18 crystals that contain oxygen were calculated with PET-OMAD-S in UPET. The table gives their density and mean nearest-neighbour distance. Unlike the other columns, mean atomic mass follows directly from the formula.

```
crystal,mean atomic mass (u),density (g/cm³),mean nearest-neighbour distance (Å)
ZrNbPb2O6 (P4/mmm),69.45,8.4,2.1923
CdO (zinc blende),64.20,6.6,2.1910
Sr2NbInO6 (Fm-3m),47.90,5.9,2.1648
Ba2CaMoO6 (I4/m),50.67,5.8,2.1273
KWO3 (cubic perovskite),54.19,7.5,2.1229
Sr2TiNbO6 (P4/mmm),41.20,5.5,2.1208
LuTaO4 (P-4m2),69.99,10.5,2.0735
Hf3TiO8 (C2/m),59.28,8.3,2.0083
Zn2CdO3 (Cm),48.53,6.2,1.9990
Y2TaNbO8 (P2),48.30,6.6,1.9712
Li3TaO4 (I-43m),33.22,6.0,1.9683
LiNbO3 (P4mm),29.57,3.9,1.9233
Si2GeSnO8 (Pm),31.29,5.6,1.8330
K2Si2O5 (I4_1/a),23.82,2.4,1.8261
TiSnO4 (Cc),38.43,2.6,1.8211
TiGe2O6 (C2),32.12,3.5,1.7532
Ag2CO3 (C2/m),45.96,6.0,1.6744
NaCO2 (P2_1/c),16.75,2.3,1.5326
```

A higher mean atomic mass tends to go with a larger mean nearest-neighbour distance in this set. Compare Hf3TiO8 with Sr2NbInO6: mean atomic mass 59.28 u and 47.90 u, mean nearest-neighbour distance 2.0083 Å and 2.1648 Å. Here the higher mean atomic mass comes with the smaller mean nearest-neighbour distance.